### Results for films with (110) faces: density of states near the Fermi level and work function

The table below contains 7 films with (110) faces, together with their density of states near the Fermi level and work function as calculated in Quantum ESPRESSO with PBE.

| crystal | crystal structure | film | DOS within 0.2 eV of the Fermi level (states/eV per atom) | work function (eV) |
|---|---|---|---|---|
| FeCo(110) | CsCl type | 4.0 Å | 0.8 | 4.74 |
| TiTa(110) | CsCl type | 9.3 Å | 1.7 | 4.51 |
| Sn(110) | I4_1/amd | 10.5 Å | 0.6 | 4.18 |
| Ti2Al5Ni7(110) | – | 14 Å, Ti at the surface | 0.6 | 4.11 |
| Mg2Al5Ni7(110) | – | 14 Å, Mg at the surface | 0.4 | 4.02 |
| Hf2TiC3(110) | – | 10 Å, Ti at the surface | 0.3 | 3.99 |
| Ti2CN(110) | P4/mmm | 4.3 Å | 0.4 | 3.27 |

Among these crystals, the density of states near the Fermi level of TiTa(110) is the highest, at 1.7 states/eV per atom. That of Hf2TiC3(110) is the lowest, at 0.3 states/eV per atom. As a general tendency, the work function is larger where the density of states near the Fermi level is higher. One exception concerns TiTa(110) and FeCo(110). The density of states near the Fermi level is higher for TiTa(110) (1.7 states/eV per atom) than for FeCo(110) (0.8 states/eV per atom), while the work function of TiTa(110), at 4.51 eV, is smaller than that of FeCo(110), at 4.74 eV.